### Computed elastic constant C44, elastic constant C13 and longitudinal speed of sound for crystals that contain beryllium

This table collects MACE-MPA-0 results for the elastic constant C44, elastic constant C13 and longitudinal speed of sound of 8 crystals that contain beryllium. I performed the calculations with MACE.

```
crystal            C44 (GPa)  C13 (GPa)  longitudinal speed of sound (km/s)
BeSO4 (I-4)             33.0      20.84                                5.58
BeTeO4 (I-4)            28.5      25.97                                3.77
BeSeO4 (I-4)            34.6      27.16                                4.84
Be2GeSnBi4 (I-4)        14.6      36.11                                2.85
BeCd4Se5 (I-4)          23.6      38.75                                3.59
VBeAg2Se4 (I-4)         18.8      39.93                                3.64
CrBeN2 (P6_3/mmc)       70.0     126.18                                8.98
ZnBe3O4 (I-42m)        143.8     139.55                                8.92
```

At the upper end of the longitudinal speed of sound values lies CrBeN2 with 8.98 km/s. At the lower end lies Be2GeSnBi4 with 2.85 km/s. I observe a tendency for the longitudinal speed of sound to increase along with the elastic constant C44, with some exceptions. Compare BeSeO4 and BeSO4. The elastic constant C44 of BeSeO4 is higher (34.6 GPa against 33.0 GPa), but its longitudinal speed of sound is lower (4.84 km/s against 5.58 km/s), contrary to the tendency. Along the series BeSO4 5.58 km/s, BeSeO4 4.84 km/s, BeTeO4 3.77 km/s, the longitudinal speed of sound falls at every step.